Calculated density of states near the Fermi level and substitution energy of point defects in crystals that contain zirconium

The table below lists the density of states near the Fermi level and substitution energy of 9 point defects in crystals that contain zirconium. All values were calculated with PBE in VASP.

| crystal | crystal structure | defect | DOS within 0.4 eV of the Fermi level (states/eV per atom) | substitution energy (eV) |
|---|---|---|---|---|
| ZrC | rock salt | Hf-doped, cell of 32 atoms | 0.16 | -0.2 |
| ZrTiC2 | R-3m | Y-doped, cell of 28 atoms | 0.19 | 2.0 |
| ZrHfAl4C5 | R3m | Hg-doped, cell of 33 atoms | 0.21 | 5.4 |
| Zr4CN3 | R-3m | Sc-doped, cell of 32 atoms | 0.27 | 0.0 |
| ZrTa6C7 | R-3m | N-doped, cell of 42 atoms | 0.31 | -1.3 |
| ZrN | I4/mmm | Mo-doped, −0.75% biaxial strain in the (001) plane, cell of 32 atoms | 0.33 | 3.1 |
| ZrHfAs2 | P-6m2 | Sn-doped, cell of 32 atoms | 0.35 | 1.6 |
| Zr2SnC | P6_3/mmc | Si-doped, cell of 32 atoms | 0.40 | 2.1 |
| Zr4Co7Ge6 | Im-3m | Ta-doped, cell of 34 atoms | 0.59 | 1.4 |

The values in the table do not show any clear tendency linking the density of states near the Fermi level with the substitution energy. The 6 crystals that contain carbon have a mean density of states near the Fermi level of 0.26 states/eV per atom, against 0.42 states/eV per atom for the rest.